This table records the density of states near the Fermi level and maximum atomic spin moment obtained for 11 point defects in crystals that contain cobalt. All values were calculated with PBEsol in Quantum ESPRESSO 7.5.

| crystal | crystal structure | defect | DOS within 0.4 eV of the Fermi level (states/eV per atom) | max. spin moment of an atom (μB) |
|---|---|---|---|---|
| AlCoCuRu | I-4m2 | Fe-doped, cell of 32 atoms | 1.0 | 1.9 |
| Al4CoNiRu2 | R-3m | Co-on-Al antisite (8-fold site), cell of 32 atoms | 0.4 | 1.8 |
| Co | hcp | 4.17% Au | 0.9 | 1.7 |
| AlCoCu2 | P4mm | Au-doped, cell of 32 atoms | 0.6 | 0.3 |
| Cr2CoNiSb2 | R3m | Co-on-Cr antisite (next to 1 Co and 3 Ni), cell of 24 atoms | 1.0 | 2.8 |
| Co5Ni4Pd | P3m1 | 8.33% Fe | 1.0 | 2.6 |
| Co2Pt | CdI2 type | 11.1% Cu | 1.0 | 1.8 |
| Fe2Co3Ni3 | P4mm | 16.7% Zn | 0.9 | 2.7 |
| Ti2Al3Co | P4mm | 8.33% Zn | 0.8 | 0.3 |
| CoNi2 | I4/mmm | Fe-doped, cell of 27 atoms | 1.1 | 2.6 |
| SrCo2P2 | I4/mmm | 25% Sb | 0.7 | 0.4 |

Of all entries, the density of states near the Fermi level of Fe-doped CoNi2 was highest (1.1 states/eV per atom), and that of the Co-on-Al antisite in Al4CoNiRu2 was lowest (0.4 states/eV per atom). As a tendency, the density of states near the Fermi level was higher for crystals with a larger maximum atomic spin moment. The Co-on-Al antisite in Al4CoNiRu2 was an exception when compared with Ti2Al3Co with 8.33% Zn. Its maximum atomic spin moment was larger, 1.8 μB against 0.3 μB, and yet its density of states near the Fermi level was lower, 0.4 states/eV per atom against 0.8 states/eV per atom.